**Calculated minimum direct gaps for crystals of space group P3m1**

In this section we compare 8 crystals of space group P3m1. With LDA in GPAW, we calculate their minimum direct gaps, which the table lists. We first relax all structures with r2SCAN and then carry out the calculations on them. The formula of each crystal fixes its mean atomic mass, so this column is not a result of the calculations.

| crystal | mean atomic mass (u) | minimum direct gap (eV) |
|---|---|---|
| TiSi3O8 | 22 | 4.3 |
| ZrSi3O8 | 25 | 4.4 |
| HfSi3O8 | 33 | 4.4 |
| HfSi5C6 | 33 | 1.2 |
| WSi2GeO8 | 37 | 2.5 |
| GaIn2P3 | 65 | 0.4 |
| YAlAs2 | 66 | 1.2 |
| MgZn2Te3 | 90 | 1.1 |

The minimum direct gap and the mean atomic mass mostly move in opposite directions: a larger minimum direct gap usually comes with a lower mean atomic mass. HfSi3O8 does not follow this trend. Its minimum direct gap is larger than that of TiSi3O8 (4.4 eV against 4.3 eV), but its mean atomic mass is higher (33 u against 22 u). Averaged over the 4 crystals that contain oxygen, the minimum direct gap is 3.9 eV. For the remaining crystals, the mean is 1.0 eV.